Calculated maximum atomic spin moments for crystals of space group I-4

The table below lists the maximum atomic spin moments of 7 crystals of space group I-4, calculated with r2SCAN in VASP. Before these calculations, all structures had been relaxed with PBEsol. Keep in mind that the mean atomic mass comes straight from the formula, not from the calculations. Calculations of this kind do not show whether all of these crystals can actually be made, and some of them exist only on paper.

| crystal | max. spin moment of an atom (μB) | mean atomic mass (u) |
|---|---|---|
| Gd2WSiO8 | 6.8 | 54.53 |
| Gd2MoSiO8 | 6.8 | 47.21 |
| MnCu2SnS4 | 4.2 | 53.62 |
| LiFePO4 | 3.6 | 22.54 |
| LiCoPO4 | 2.7 | 22.98 |
| Ce2NbVO8 | 0.8 | 46.01 |
| SrCaHfIrO6 | 0.6 | 59.44 |

Sorting the crystals by maximum atomic spin moment does not bring any clear order into the mean atomic mass.